**Elastic constant C44, longitudinal speed of sound and shear modulus in crystals of three elements, calculated values**

This table covers 11 crystals of three elements. It shows the elastic constant C44, longitudinal speed of sound and shear modulus of each. The values were computed with PET-OMat-S, using UPET.

| crystal | structure | C44 (GPa) | longitudinal speed of sound (km/s) | shear modulus (GPa) |
|---|---|---|---|---|
| Hf2W3N5 | P-6m2 | 98.30 | 5.793 | 144.62 |
| Hf5CN4 | R-3m | 168.88 | 5.756 | 147.75 |
| CaSiGe | R3m | 39.77 | 5.705 | 41.15 |
| Ir2RuSi6 | I4/mmm | 51.28 | 5.578 | 46.07 |
| CoCu2Pt | P4mm | 104.40 | 4.646 | 74.07 |
| CdSnP2 | I-42d | 40.75 | 4.512 | 29.45 |
| Al2CuPt | P4mm | 13.64 | 4.300 | 29.22 |
| Cu2AuSn3 | P-3m1 | 30.93 | 3.464 | 25.21 |
| SrSbH | R3m | 21.07 | 3.260 | 14.21 |
| K4CuAs2 | R-3m | 5.35 | 3.257 | 7.62 |
| PrCdAu | P6_3/mmc | 18.65 | 2.940 | 19.87 |

Of all crystals here, Hf2W3N5 has the highest longitudinal speed of sound. Its value is 5.793 km/s. The lowest longitudinal speed of sound is that of PrCdAu, at 2.940 km/s. The shear modulus mostly grows with the longitudinal speed of sound. A few crystals may break this pattern. Compare CaSiGe with CoCu2Pt. The longitudinal speed of sound is higher for CaSiGe, at 5.705 km/s against 4.646 km/s. The shear modulus of CaSiGe, 41.15 GPa, is nevertheless lower than that of CoCu2Pt, 74.07 GPa.